Table of maximum zone-centre phonon frequency without LO shift, effective electron mass and electronic permittivity for crystals of space group Cm

The table lists maximum zone-centre phonon frequency without LO shift, effective electron mass and electronic permittivity for 12 crystals of space group Cm. All values were calculated with r2SCAN in the unnamed code.

```
crystal	max. phonon at Γ, no LO shift (cm⁻¹)	electron mass (mₑ)	electronic relative permittivity
Mg2PbTe2Se	283.92	0.587	6.308
CaMg2ZnCd2O6	593.14	0.288	3.771
CaMg2ZnCd2S6	368.22	0.244	4.479
BeCu2SiSeS3	556.90	0.420	6.882
InAlN2	713.81	0.188	5.563
CaMg3Se4	303.25	0.236	4.140
NbIn2SbO8	897.29	0.382	3.995
Al2GaInO6	842.62	0.321	3.605
Sc2SiGeO7	1104.71	2.173	3.448
ScGaO3	757.35	0.474	4.136
Al2SiGeO7	1125.03	0.459	3.000
Y2ScInN4	600.32	0.392	8.249
```

A higher electronic permittivity mostly goes with a lower maximum zone-centre phonon frequency without LO shift in this table. Y2ScInN4 goes against this: its electronic permittivity is higher than that of CaMg3Se4 (8.249 against 4.140), yet its maximum zone-centre phonon frequency without LO shift is higher (600.32 cm⁻¹ against 303.25 cm⁻¹).

CaMg3Se4 and ScGaO3 have nearly the same electronic permittivity, 4.140 and 4.136. Their maximum zone-centre phonon frequency without LO shift differs clearly: 303.25 cm⁻¹ for CaMg3Se4, 757.35 cm⁻¹ for ScGaO3. The maximum zone-centre phonon frequency without LO shift of Al2SiGeO7 is 1125.03 cm⁻¹, the highest here. The maximum zone-centre phonon frequency without LO shift of Mg2PbTe2Se is 283.92 cm⁻¹, the lowest here. Crystals that contain magnesium number 4. On average their maximum zone-centre phonon frequency without LO shift is 387.13 cm⁻¹. For the remaining crystals it is 824.75 cm⁻¹.